### Lattice parameter a and density of states near the Fermi level in a set of crystals with the cubic perovskite structure

This entry holds the lattice parameter a and density of states near the Fermi level of 10 crystals with the cubic perovskite structure, as calculated with r2SCAN in GPAW.

```
crystal,a (Å),DOS within 0.2 eV of the Fermi level (states/eV per atom)
KTaS3,4.84,0.297
LaAlSe3,4.93,0.155
VPbS3,4.66,0.595
TlHgBr3,5.54,0.128
CsNbSe3,5.16,0.436
NaHgBr3,5.55,0.133
BaIrO3,4.03,0.753
LaMnO3,3.91,0.100
TiPbS3,4.76,0.217
BaPbO3,4.29,0.195
```

BaIrO3 has the highest density of states near the Fermi level here, at 0.753 states/eV per atom, and LaMnO3 the lowest, at 0.100 states/eV per atom. There is no clear link between lattice parameter a and density of states near the Fermi level in this set.